The numbers below are calculated, not measured. They give volume per atom and minimum optical phonon frequency for 9 crystals that contain hafnium, from MACE-MPA-0 runs in MACE. The mean atomic mass follows from the formula alone. The calculations don't give it.

```
crystal             mean atomic mass (u)  volume per atom (Å³)  min. optical phonon at Γ (cm⁻¹)
HfGeSn2P4 (Cm)                     76.55                26.930                           -40.93
BaHfS3 (P6_3/mmc)                  82.40                26.245                           -64.51
Zr2HfSe6 (I4/mmm)                  92.75                23.684                            31.02
HfTi3Se8 (Cmmm)                    79.49                21.161                           -53.95
Hf2Si2SeS (P4mm)                   87.36                17.330                            92.31
Ba3Hf2SnO9 (P-3m1)                 68.78                14.763                            87.63
Zr2HfNbN4 (P-6m2)                  63.73                11.642                           103.15
HfVO4 (P-42_1m)                    48.90                11.541                            83.04
HfTiVN3 (P3m1)                     53.22                10.000                           107.51
```

The minimum optical phonon frequency ranges from -64.51 cm⁻¹ for BaHfS3 to 107.51 cm⁻¹ for HfTiVN3. Crystals with a larger volume per atom mostly have a lower minimum optical phonon frequency. It's a tendency, not a rule. Hf2Si2SeS and HfVO4 go against this. Hf2Si2SeS has the larger volume per atom of the two (17.330 Å³ against 11.541 Å³), but its minimum optical phonon frequency is higher: 92.31 cm⁻¹ against 83.04 cm⁻¹.

About the phonon table: negative frequencies there are really imaginary frequencies. They show that this form of the structure is not stable.